Outward shift of the neighbours, maximum atomic spin moment, gap between filled and empty levels and maximum shift of a host atom for aluminium vacancies

The table below covers 12 aluminium vacancies. For each one it gives the outward shift of the neighbours, maximum atomic spin moment, gap between filled and empty levels and maximum shift of a host atom as I computed them with r2SCAN in VASP.

| crystal | crystal structure | defect | mean outward shift of neighbours (Å) | max. spin moment of an atom (μB) | gap between filled and empty levels (eV) | max. shift of a host atom (Å) |
|---|---|---|---|---|---|---|
| Al5GaP6 | Cm | Al vacancy (site 2 of 5), cell of 35 atoms | 0.0 | 0.29 | 0.34 | 0.03 |
| Al2GaBAs4 | Cm | Al vacancy (site 2 of 2), cell of 31 atoms | -0.2 | 0.32 | 0.00 | 0.38 |
| Al2SiO5 | Pnma | Al vacancy (4-fold site), cell of 31 atoms | 0.1 | 0.73 | 1.07 | 0.26 |
| Al2AsP | R3m | Al vacancy (next to 1 As and 3 P), cell of 27 atoms | 0.1 | 0.30 | 0.29 | 0.18 |
| TaNb3Al4O16 | Immm | Al vacancy (site 1 of 2), cell of 23 atoms | 0.2 | 0.43 | 0.00 | 0.36 |
| AlGaO3 | R32 | Al vacancy, cell of 39 atoms | 0.2 | 0.52 | 0.17 | 0.25 |
| ScAlN2 | P4/mmm | Al vacancy, cell of 31 atoms | 0.2 | 0.09 | 0.00 | 0.25 |
| Sc3Al4GaN8 | Cm | Al vacancy (site 1 of 4), cell of 31 atoms | 0.5 | 0.30 | 0.74 | 1.02 |
| AlGaInN3 | P3m1 | Al vacancy, cell of 23 atoms | 0.3 | 0.59 | 0.35 | 0.30 |
| AlIn2PN2 | Cm | Al vacancy (next to 1 N), cell of 35 atoms | 0.3 | 0.59 | 0.05 | 0.63 |
| Al2Se3 | Cc | Al vacancy (site 2 of 2), cell of 29 atoms | -0.2 | 0.22 | 0.23 | 1.27 |
| Al3GaO6 | R3 | Al vacancy (site 1 of 3), cell of 39 atoms | 0.2 | 0.51 | 0.14 | 0.37 |

For these entries the maximum atomic spin moment and the gap between filled and empty levels look unrelated, at least without a clear trend one way or the other.